The table lists the band gap and ionisation energy of 9 sheets that contain selenium, which we calculate with rev-vdW-DF2 in CP2K. All structures have already been relaxed with PBE+D3(BJ), and we use them as they are.

| crystal | form | band gap (eV) | ionisation energy (eV) |
|---|---|---|---|
| MoSe2 | single layer | 1.6 | 5.44 |
| GaSe | 2 layers | 1.4 | 5.60 |
| As2Se3 | 4 layers | 0.6 | 5.21 |
| Pt3SnSe6S2 | single layer | 0.9 | 5.60 |
| Bi5SbTe8Se | 2 layers | 0.5 | 4.96 |
| InSe | 3 layers | 0.7 | 5.62 |
| WSe2 | 4 layers | 1.0 | 4.94 |
| PtSe2 | single layer | 1.3 | 5.78 |
| HfSe2 | 2 layers | 0.5 | 5.69 |

Sorting by ionisation energy leaves the band gap without a clear pattern. With almost equal ionisation energy, 4.96 eV for Bi5SbTe8Se and 4.94 eV for WSe2, the two crystals still differ clearly in band gap (0.5 eV and 1.0 eV). Of all entries, PtSe2 shows the highest ionisation energy (5.78 eV) and WSe2 the lowest ionisation energy (4.94 eV).